For this part of the report we calculated the band gaps of 13 crystals of space group P-4m2 using LDA in Quantum ESPRESSO, and the results are collected in the table. Before these calculations, the crystal structures had been relaxed with PBEsol. Only the mean atomic mass is not a calculated result here. It follows from the formula alone.

```
crystal     band gap (eV)  mean atomic mass (u)
HfGeO4               1.07                  52.5
AlBN2                2.97                  16.5
La2MnFeSi2           0.00                  74.1
HfSiO4               2.22                  45.1
AlGa3As2N2           0.00                  51.8
AlInAs2              0.41                  72.9
La2CoCuSb4           0.00                 110.9
Ga4AsP3              1.26                  55.8
Na2MgSe2             2.09                  45.6
Mn4Co2SiGe           0.00                  54.8
Ga2AsP               0.90                  61.3
Zr2CuSb3             0.00                 101.9
HfSnO4               1.82                  60.2
```

Along HfSiO4 2.22 eV, HfGeO4 1.07 eV, HfSnO4 1.82 eV, where one element moves down its group of the periodic table, the band gap changes direction rather than rising or falling throughout. Most of the time, the crystals whose mean atomic mass is higher are the ones whose band gap is smaller. This does not hold for Ga2AsP and AlGa3As2N2, though: the mean atomic mass of Ga2AsP is higher (61.3 u compared with 51.8 u), yet its band gap is larger than that of AlGa3As2N2 (0.90 eV compared with 0.00 eV). If we only looked at the mean atomic mass, Ga4AsP3 and Mn4Co2SiGe would seem alike (55.8 u and 54.8 u), but the band gap separates them clearly (1.26 eV against 0.00 eV). On average, the band gap is 1.70 eV for the 3 crystals that contain hafnium and 0.76 eV for the rest.